## Crystals of space group R-3m that contain oxygen: effective hole mass, volume per atom and effective electron mass

For 14 crystals of space group R-3m that contain oxygen, I calculated the effective hole mass, volume per atom and effective electron mass with r2SCAN, using VASP 6.6.1. The values are collected below.

<table>
<tr><th>crystal</th><th>hole mass (mₑ)</th><th>volume per atom (Å³)</th><th>electron mass (mₑ)</th></tr>
<tr><td>InAg7O4</td><td>0.4</td><td>18.22</td><td>0.307</td></tr>
<tr><td>YAl2CNO</td><td>0.5</td><td>12.21</td><td>0.377</td></tr>
<tr><td>La4Hf3TiO14</td><td>0.7</td><td>13.79</td><td>2.443</td></tr>
<tr><td>Al2CdSO3</td><td>1.0</td><td>12.35</td><td>0.298</td></tr>
<tr><td>HfSnO4</td><td>1.1</td><td>10.79</td><td>0.379</td></tr>
<tr><td>Mg3Zn2O5</td><td>1.1</td><td>9.45</td><td>0.324</td></tr>
<tr><td>Ba2MgB2O6</td><td>1.3</td><td>12.42</td><td>0.853</td></tr>
<tr><td>Mg2AlGa3O8</td><td>1.4</td><td>10.16</td><td>0.323</td></tr>
<tr><td>Y4HfSi3O14</td><td>1.6</td><td>10.80</td><td>0.995</td></tr>
<tr><td>Sr3P2O8</td><td>2.1</td><td>12.80</td><td>0.456</td></tr>
<tr><td>Sn2SeO3</td><td>2.1</td><td>17.11</td><td>0.276</td></tr>
<tr><td>CuRhO2</td><td>2.2</td><td>11.76</td><td>0.555</td></tr>
<tr><td>Sr3As2O8</td><td>2.2</td><td>14.01</td><td>0.423</td></tr>
<tr><td>NaCoO2</td><td>4.2</td><td>9.27</td><td>1.190</td></tr>
</table>

In this set of crystals, the volume per atom and the effective electron mass do not appear to be related in any clear way.